### Calculated formation energy, minimum optical phonon frequency and maximum zone-centre phonon frequency without LO shift for crystals of space group P4/mmm

The values in the table are computed ones: the formation energy, minimum optical phonon frequency and maximum zone-centre phonon frequency without LO shift of 15 crystals of space group P4/mmm, from PET-OMAD-S runs in UPET 0.3.1.

```
crystal,formation energy (eV/atom),min. optical phonon at Γ (cm⁻¹),"max. phonon at Γ, no LO shift (cm⁻¹)"
CdSnSe2,-0.45,38,133.4
Cs2CuSbBr6,-1.11,-60,150.2
Y2InPdPb4,-0.42,44,158.0
Na3I2Br,-1.33,-40,171.0
CaHfAu2Sn4,-0.41,46,215.4
WMo3,0.00,132,254.1
TiTaW2Mo4,-0.13,116,277.7
Na2Li4HgPb,-0.25,40,301.4
ZnRu2Si,-0.39,110,327.2
BaHf2W2S6,-1.09,-76,394.9
CaTi2SnS6,-1.09,-154,411.0
Sr6SeCN2,-0.42,-159,487.9
TiAlC2,-0.12,146,657.0
ZrAlC2,-0.02,161,678.2
HfAlC2,-0.11,174,687.4
```

In the formation energy column the two ends are WMo3 and Na3I2Br: WMo3 has the highest formation energy with 0.00 eV/atom, and Na3I2Br the lowest formation energy with -1.33 eV/atom. The formation energy and the minimum optical phonon frequency broadly move together here. Where the formation energy is higher, the minimum optical phonon frequency is mostly higher too. Compare Sr6SeCN2 with Na3I2Br. Although Sr6SeCN2 has a higher formation energy (-0.42 eV/atom versus -1.33 eV/atom), its minimum optical phonon frequency is lower (-159 cm⁻¹ versus -40 cm⁻¹). Likewise, WMo3 has a higher formation energy than HfAlC2 (0.00 eV/atom and -0.11 eV/atom), whereas its minimum optical phonon frequency, 132 cm⁻¹, is lower than the 174 cm⁻¹ of HfAlC2. The 3 crystals that contain aluminium have a mean formation energy of -0.08 eV/atom, the others one of -0.59 eV/atom. Along the series TiAlC2 -0.12 eV/atom, ZrAlC2 -0.02 eV/atom, HfAlC2 -0.11 eV/atom, only one element changes, moving down a group of the periodic table, but the formation energy does not change in one direction throughout. Negative values in the phonon frequency column are imaginary frequencies. Their presence shows that the structure, in the form given here, is not stable.